**Films that contain zinc: band gap and mean nearest-neighbour distance**

Calculations with PBEsol in VASP 6.6.1 were carried out for 11 films that contain zinc. The table lists the resulting band gap and mean nearest-neighbour distance.

```
crystal           crystal structure    film  band gap (eV)  mean nearest-neighbour distance (Å)
Mg5ZnO6(100)                   C2/m  19.0 Å            3.2                                 2.10
MgZnTe2(11-20)                 P3m1   4.4 Å            2.8                                 2.61
Zn2BeSeS2(11-20)               P3m1   5.6 Å            2.1                                 2.19
HfZn2SnO6(010)               P2_1/c   5.4 Å            1.7                                 1.94
ZnCdHgTe3(010)                 Imm2   6.7 Å            1.2                                 2.70
ZnIn2Se4(101)                 I-42m  15.3 Å            0.9                                 2.48
ZnCuO2(11-20)                  P3m1   6.4 Å            0.0                                 1.88
GdZnSi(11-20)                 P-6m2   8.2 Å            0.0                                 2.58
ZnCdNiSn(11-20)                P3m1   6.3 Å            0.0                                 2.49
MnZn(110)                 CsCl type   4.2 Å            0.0                                 2.59
ZnAg3(111)               Cu3Au type  11.5 Å            0.0                                 2.82
```

ZnAg3(111) came out with the largest mean nearest-neighbour distance, 2.82 Å. At the other end, ZnCuO2(11-20) gave 1.88 Å. Sorting the entries by band gap did not bring any order into the mean nearest-neighbour distance.